### Computed elastic constant C11, volume per atom, bulk modulus and elastic constant C33 for a set of crystals of space group P-3m1 that contain vanadium

The table below summarises the elastic constant C11, volume per atom, bulk modulus and elastic constant C33 of 8 crystals of space group P-3m1 that contain vanadium. All values were obtained from PET-OMat-S calculations performed in UPET.

| crystal | C11 (GPa) | volume per atom (Å³) | bulk modulus (GPa) | C33 (GPa) |
|---|---|---|---|---|
| VMnAs2 | 132.59 | 15.85 | 103.1 | 191 |
| Hf2V | 160.20 | 19.70 | 110.3 | 190 |
| Ti4V2CN | 254.77 | 13.15 | 148.1 | 272 |
| Ta4V6SiSn | 259.26 | 15.50 | 181.4 | 293 |
| ZrV2N3 | 345.49 | 9.92 | 233.3 | 399 |
| Zr2VN3 | 379.59 | 11.07 | 236.3 | 380 |
| HfTaVC3 | 505.60 | 10.90 | 269.4 | 482 |
| VWN2 | 571.84 | 9.49 | 349.6 | 788 |

In broad terms, the volume per atom tends to be smaller where the elastic constant C33 is higher. One exception is Ta4V6SiSn relative to Ti4V2CN. The elastic constant C33 is 293 GPa for Ta4V6SiSn and 272 GPa for Ti4V2CN, but the volume per atom of Ta4V6SiSn, 15.50 Å³, is larger than the 13.15 Å³ of Ti4V2CN.

The largest volume per atom in the table belongs to Hf2V (19.70 Å³), and the smallest to VWN2 (9.49 Å³). A mean volume per atom of 10.91 Å³ is obtained for the 4 crystals that contain nitrogen, as opposed to 15.49 Å³ for the rest of the set.